Table of band gaps for crystals of space group R-3m that contain chlorine

The table lists the band gaps of 8 crystals of space group R-3m that contain chlorine, which we calculate with PBE in CP2K. A relaxation with PBEsol provides the crystal structures for these calculations. The column of mean atomic masses needs no calculation, since the formula fixes it.

\begin{tabular}{lrr}
\hline
crystal & mean atomic mass (u) & band gap (eV) \\
\hline
Na4TlBrCl4 & 52 & 3.5 \\
AgAuCl2 & 94 & 0.0 \\
Li2HCl & 13 & 4.1 \\
Cs4MnAs2Cl12 & 61 & 1.8 \\
NaAgCl2 & 50 & 2.5 \\
LiAgCl2 & 46 & 2.6 \\
CsMnCl3 & 59 & 1.5 \\
InAgCl2 & 73 & 1.6 \\
\hline
\end{tabular}

The mean atomic mass tends to fall as the band gap rises: where the band gap is larger, the mean atomic mass is mostly lower. Na4TlBrCl4 and NaAgCl2 go against this tendency: Na4TlBrCl4 has the larger band gap (3.5 eV against 2.5 eV), yet its mean atomic mass is higher, 52 u against 50 u.